### Crystals of space group P4/mmm that contain silver, calculated elastic constant C33, linear thermal expansion coefficient at 300 K and lattice parameter a

UPET 0.3.1 calculations with PET-OMAD-S give the elastic constant C33, linear thermal expansion coefficient at 300 K and lattice parameter a listed here for 6 crystals of space group P4/mmm that contain silver.

| crystal | C33 (GPa) | linear thermal expansion at 300 K (×10⁻⁶/K) | a (Å) |
|---|---|---|---|
| AgRu3 | 329.14 | 9.82 | 2.6804 |
| AgIr3 | 340.69 | 7.27 | 2.7228 |
| AgPt | 220.46 | 12.49 | 2.7557 |
| Al3Ag | 158.62 | 19.97 | 2.8608 |
| AlAg | 136.78 | 20.41 | 2.8614 |
| NaAgCl2 | 72.52 | 32.42 | 3.9000 |

Of all crystals here, NaAgCl2 has the largest linear thermal expansion coefficient at 300 K and AgIr3 the smallest. Ranking the crystals by the linear thermal expansion coefficient at 300 K gives the list by the elastic constant C33 turned upside down.